A table of crystals of space group P3m1 with their band gaps

For 6 crystals of space group P3m1, the band gaps given below were calculated with LDA using PySCF. All structures were taken after a relaxation with r2SCAN. Only the mean atomic mass is taken from the formula. The other values are calculated.

| crystal | band gap (eV) | mean atomic mass (u) |
|---|---|---|
| Si3C | 0.00 | 24.1 |
| AlIn2Sb2As | 0.00 | 95.8 |
| SiGe5 | 0.30 | 65.2 |
| CdPbTe2 | 0.67 | 143.7 |
| CdPbSe2 | 0.76 | 119.4 |
| CdPbS2 | 0.96 | 95.9 |

Replacing one element by the next one down its group lowers the band gap each time: CdPbS2 0.96 eV, CdPbSe2 0.76 eV, CdPbTe2 0.67 eV. Comparing any two crystals, the one with the larger band gap usually has the higher mean atomic mass too. The tendency does not hold for CdPbS2 and CdPbTe2. Although CdPbS2 has the larger band gap, 0.96 eV compared with 0.67 eV, its mean atomic mass of 95.9 u is lower than the 143.7 u of CdPbTe2.